For 17 crystals that contain aluminium, we calculated the effective hole mass and density with WC, using SIESTA, and collect the results here. The mean atomic mass column is taken from the formulas rather than computed.

| crystal | mean atomic mass (u) | hole mass (mₑ) | density (g/cm³) |
|---|---|---|---|
| ScAl2BiO6 (R3) | 40.39 | 1.569 | 6.4 |
| AlGa3In2N6 (P31m) | 45.82 | 0.373 | 6.0 |
| Al2GaInO6 (R3) | 33.45 | 1.721 | 5.6 |
| AlCuSe2 (I-42d) | 62.12 | 0.361 | 4.7 |
| Al3In2As4P (Imm2) | 64.12 | 0.168 | 4.3 |
| Mg2ZnAl3Sb3Te3 (Cm) | 78.58 | 0.199 | 4.2 |
| Al2SbAs (R3m) | 62.66 | 0.194 | 4.0 |
| Al5Sb2As2P (Cm) | 55.92 | 0.320 | 3.7 |
| Al5SbAs3P (Cm) | 51.24 | 0.330 | 3.6 |
| Al6SbAs4P (Cm) | 51.19 | 0.236 | 3.6 |
| Al3SbAsP (Imm2) | 51.43 | 0.236 | 3.5 |
| AlGa2P3 (Cm) | 43.23 | 0.302 | 3.5 |
| Al5As4P (Imm2) | 46.56 | 0.304 | 3.4 |
| GaAlP2 (Cm) | 39.66 | 0.268 | 3.2 |
| Al3InP4 (R3m) | 39.96 | 0.336 | 3.0 |
| Al5AsP4 (Imm2) | 33.37 | 0.436 | 2.6 |
| AlP (wurtzite) | 28.98 | 0.456 | 2.3 |

As the mean atomic mass rises, the effective hole mass mostly drops, though not in every case. Despite a mean atomic mass of 62.12 u, higher than the 39.66 u of GaAlP2, AlCuSe2 has an effective hole mass of 0.361 mₑ, which is larger than the 0.268 mₑ of GaAlP2. Al5Sb2As2P is another exception: its mean atomic mass of 55.92 u is higher than the 51.19 u of Al6SbAs4P, yet its effective hole mass of 0.320 mₑ is larger than the 0.236 mₑ of Al6SbAs4P.